Crystals of space group Pmm2: calculated mean nearest-neighbour distance, Young's modulus, bulk modulus and transverse speed of sound

We calculated the mean nearest-neighbour distance, Young's modulus, bulk modulus and transverse speed of sound of 14 crystals of space group Pmm2 with PBE in VASP. The table gives the values.

```
crystal       mean nearest-neighbour distance (Å)  Young's modulus (GPa)  bulk modulus (GPa)  transverse speed of sound (km/s)
VWC2                                        2.157                  473.6                 322                             4.183
TaWMo2P4                                    2.475                  335.2                 219                             3.770
TaNb3P4                                     2.539                  272.5                 191                             3.771
YScIn2N4                                    2.319                  227.8                 164                             3.675
InAuPdPt                                    2.849                  109.3                 151                             1.637
ZrAl2Sn                                     2.969                  113.2                  84                             2.862
AlGaIn2AsP3                                 2.459                   93.2                  65                             2.950
Al4SbAs2P                                   2.464                   95.6                  65                             3.298
Al2In2As3P                                  2.495                   84.4                  61                             2.757
Al2In2SbAs2P                                2.534                   77.7                  56                             2.613
Mg2Cd2TeSe3                                 2.649                   39.6                  42                             1.825
In4Sb3P                                     2.734                   54.1                  41                             2.005
Sr2Li2AsP                                   2.752                   68.3                  40                             2.842
CaCdPCl                                     2.628                   55.8                  40                             2.427
```

VWC2 gave the highest Young's modulus of all the crystals listed (473.6 GPa), and Mg2Cd2TeSe3 gave the lowest Young's modulus (39.6 GPa). The Young's modulus and the bulk modulus mostly rose together: crystals with a higher Young's modulus generally showed a higher bulk modulus. Sr2Li2AsP did not follow this tendency. Its Young's modulus was higher than that of Mg2Cd2TeSe3 (68.3 GPa against 39.6 GPa), yet its bulk modulus was lower, at 40 GPa against 42 GPa.